Maximum atomic spin moments of crystals that contain vanadium

I calculated the maximum atomic spin moments of 14 crystals that contain vanadium with r2SCAN+rVV10 in VASP 6.6.1, and the table below lists the results. The crystal structures had been relaxed with PBE+D3(BJ) before these calculations. Mean atomic masses follow from the formulas alone.

| crystal | structure | mean atomic mass (u) | max. spin moment of an atom (μB) |
|---|---|---|---|
| VMo3S8 | P-6m2 | 49.6 | 0.969 |
| VBiSe4 | P-6m2 | 96.0 | 1.269 |
| TiV3Se4S4 | P-6m2 | 53.7 | 1.069 |
| VCl3 | R-3 | 39.3 | 1.863 |
| VSbS4 | P-6m2 | 50.2 | 1.133 |
| VBiS4 | P-6m2 | 64.7 | 1.194 |
| VReSe2S2 | P-6m2 | 76.5 | 0.918 |
| HfVS4 | P-3m1 | 59.6 | 1.273 |
| VBiTe4 | P-6m2 | 128.4 | 1.317 |
| VMoS4 | P-3m1 | 45.9 | 0.966 |
| ZrVO4 | P-3m1 | 34.4 | 1.171 |
| VReMo2S8 | P-6m2 | 57.1 | 0.918 |
| VPtSe3S | Pm | 85.8 | 1.284 |
| VReS4 | P-3m1 | 60.9 | 0.835 |

The maximum atomic spin moment does not follow the mean atomic mass in any obvious way here. I split the table: the 10 crystals that contain sulfur average 1.056 μB in maximum atomic spin moment, the remaining ones 1.405 μB.